## Calculated outward shift of the neighbours, maximum atomic spin moment and maximum shift of a host atom of strontium vacancies

The outward shift of the neighbours, maximum atomic spin moment and maximum shift of a host atom shown here for 13 strontium vacancies come from PBEsol calculations run in VASP.

```
crystal	crystal structure	defect	mean outward shift of neighbours (Å)	max. spin moment of an atom (μB)	max. shift of a host atom (Å)
SrTiO3	R3m	Sr vacancy, cell of 34 atoms	0.1	0.10	0.10
BaSrZrHfO6	P4/mmm	Sr vacancy (site 1 of 2), cell of 39 atoms	0.1	0.01	0.17
Sr2BBrN2	R-3m	Sr vacancy, cell of 23 atoms	0.5	0.31	0.46
Sr3GaN3	P6_3/m	Sr vacancy, cell of 27 atoms	0.1	0.29	0.38
Sr2HfSnO6	I4/m	Sr vacancy, cell of 29 atoms	0.1	0.16	0.28
SrMg2N2	P4mm	Sr vacancy, cell of 29 atoms	-0.1	0.19	1.81
Sr5CdO6	Pmmm	Sr vacancy (site 1 of 3), cell of 23 atoms	0.2	0.24	0.23
SrSnO3	Imma	Sr vacancy, cell of 29 atoms	0.3	0.17	0.30
SrLiTiH6	F-43m	Sr vacancy, cell of 35 atoms	0.3	0.32	0.53
SrAu2O4	I4_1/a	Sr vacancy, cell of 27 atoms	0.1	0.13	0.11
Sr6GaN5	P6_3/mcm	Sr vacancy, cell of 23 atoms	0.2	0.31	0.38
Na2Sr2CS	P-6	Sr vacancy, cell of 35 atoms	0.0	0.24	0.80
SrF2	fluorite	Sr vacancy, cell of 23 atoms	0.2	0.17	0.17
```

At 0.32 μB, the maximum atomic spin moment of the Sr vacancy in SrLiTiH6 is the largest maximum atomic spin moment here. The smallest maximum atomic spin moment is that of the Sr vacancy in BaSrZrHfO6, at 0.01 μB. Crystals with a larger maximum shift of a host atom tend to have a larger maximum atomic spin moment as well. The Sr vacancy in SrMg2N2 doesn't follow this tendency: its maximum shift of a host atom is larger than that of the Sr vacancy in Sr6GaN5 (1.81 Å against 0.38 Å), yet its maximum atomic spin moment is smaller (0.19 μB against 0.31 μB).